Here we have 12 crystals of space group Fd-3m, and for each of them the maximum atomic spin moment and formation energy as calculated with PBE. The calculations were run in VASP.

| crystal | max. spin moment of an atom (μB) | formation energy (eV/atom) |
|---|---|---|
| Mn8Hg4B | 3.89 | 0.715 |
| Ti3Fe3B | 1.93 | −0.269 |
| FeO2 | 1.80 | −1.123 |
| Nb4Fe2C | 1.74 | −0.232 |
| Na8VBi4 | 1.55 | −0.266 |
| Zr3Al2FeC | 1.29 | −0.587 |
| Co3Pd2BiAs | 0.92 | 0.114 |
| V3Ni2Ge | 0.90 | −0.139 |
| Mn6W6B | 0.53 | −0.075 |
| Nb3Co2Si | 0.03 | −0.378 |
| Co2W4C | 0.00 | −0.071 |
| V6Co6B | 0.00 | −0.137 |

Grouping by whether they contain cobalt, we find a mean maximum atomic spin moment of 0.24 μB for the 4 that do and 1.70 μB for those that do not. If we set the maximum atomic spin moment against the formation energy, no clear pattern emerges for these crystals.